Calculations with SevenNet-l3i5+D3(BJ) in SevenNet supplied the density and volume per atom of the 6 crystals that contain magnesium shown in the table. Mean atomic masses in the table follow from the formulas and are not outputs of the calculations.

```
crystal      structure  density (g/cm³)  mean atomic mass (u)  volume per atom (Å³)
MgZnO2           P-6m2            4.455                  30.4                 11.34
Ca3LiMgB3N6       R-3m            2.737                  19.1                 11.61
MgGeN2            P3m1            4.322                  31.2                 12.00
CaMg2N2          P-3m1            2.993                  23.3                 12.95
Sr3MgO4          Pm-3m            4.668                  43.9                 15.62
MgTe         NiAs type            4.955                  76.0                 25.45
```

The volume per atom ranges from 11.34 Å³ for MgZnO2 to 25.45 Å³ for MgTe. Crystals with a higher mean atomic mass generally have a larger volume per atom as well. Take MgZnO2 and Ca3LiMgB3N6. The mean atomic mass of MgZnO2 is higher, 30.4 u against 19.1 u, but its volume per atom, 11.34 Å³, is smaller than that of Ca3LiMgB3N6, 11.61 Å³.